The table below lists the minimum direct gap and energy above the bulk I have calculated so far for 9 sheets that contain bismuth, using PBE+D3(BJ) in Quantum ESPRESSO.

```
crystal              form  minimum direct gap (eV)  energy above the bulk (J/m²)
BiSb3Te2Se4      2 layers                     0.52                         0.426
Bi4Se5S          2 layers                     0.55                         0.402
InBiSb2Te6       2 layers                     0.57                         0.477
Bi2TeSe2         3 layers                     0.64                         0.438
GaBiCS       single layer                     1.66                         0.310
Bi2I5Br          2 layers                     2.40                         0.203
BiI3             2 layers                     2.47                         0.217
Bi2I3Br3         2 layers                     2.53                         0.192
BiBr3            2 layers                     2.87                         0.182
```

Of the crystals in the table, BiBr3 has the largest minimum direct gap (2.87 eV) and BiSb3Te2Se4 the smallest minimum direct gap (0.52 eV). Broadly, a crystal with a larger minimum direct gap has a lower energy above the bulk in these results. The trend does not hold for InBiSb2Te6 and BiSb3Te2Se4. Although the minimum direct gap of InBiSb2Te6 is larger (0.57 eV compared with 0.52 eV), its energy above the bulk of 0.477 J/m² is higher than the 0.426 J/m² of BiSb3Te2Se4. Averaged over the 3 crystals that contain bromine, the minimum direct gap is 2.60 eV. For the rest it is 1.07 eV.